Calculated formation energy and band gap of crystals that contain lead

VASP was used with PBE to calculate the formation energy and band gap of 16 crystals that contain lead. The table gives the results. Unlike the other columns, the mean atomic mass is fixed by the formula. It was not calculated.

| crystal | structure | mean atomic mass (u) | formation energy (eV/atom) | band gap (eV) |
|---|---|---|---|---|
| SrSc2PbO6 | R32 | 48 | -2.5363 | 0.423 |
| SrZrTiPbO6 | Pmm2 | 53 | -2.8151 | 2.392 |
| Zr2SnPbO6 | P4/mmm | 60 | -2.4018 | 2.061 |
| PbTiO3 | cubic perovskite | 61 | -2.3012 | 1.642 |
| TaAlPb2O6 | Pmm2 | 72 | -2.2098 | 1.593 |
| K4Pb2P2BrCl | Immm | 75 | -0.6055 | 0.000 |
| Zn3Sn2PbAs2P4 | I2_12_12_1 | 76 | -0.1311 | 0.000 |
| BaHf2PbO6 | I-42m | 80 | -2.9745 | 3.342 |
| Ti2SiPb | Pmn2_1 | 83 | -0.1451 | 0.000 |
| Sc2PbSe4 | Pnma | 88 | -1.3639 | 1.187 |
| SiGe2Pb | F-43m | 95 | 0.2388 | 0.000 |
| Cd2PbSeS2 | P3m1 | 96 | -0.5162 | 1.205 |
| ZnSiPb | P6_3/mmc | 100 | 0.4888 | 0.000 |
| GePb3S4 | P4/mmm | 103 | -0.4136 | 0.285 |
| SrSn2Pb | P4/mmm | 133 | -0.3710 | 0.000 |
| HgPb2Se3 | Immm | 142 | -0.3716 | 0.000 |

The mean band gap is 1.909 eV for the 6 crystals that contain oxygen. It is 0.268 eV for the remaining ones. In most pairs of crystals, the one with the larger band gap has the lower formation energy. Check TaAlPb2O6 and SrSc2PbO6 for yourself. TaAlPb2O6 has the larger band gap (1.593 eV, against 0.423 eV for SrSc2PbO6), yet its formation energy (-2.2098 eV/atom) is higher than that of SrSc2PbO6 (-2.5363 eV/atom). With PBE, calculated band gaps tend to be too small.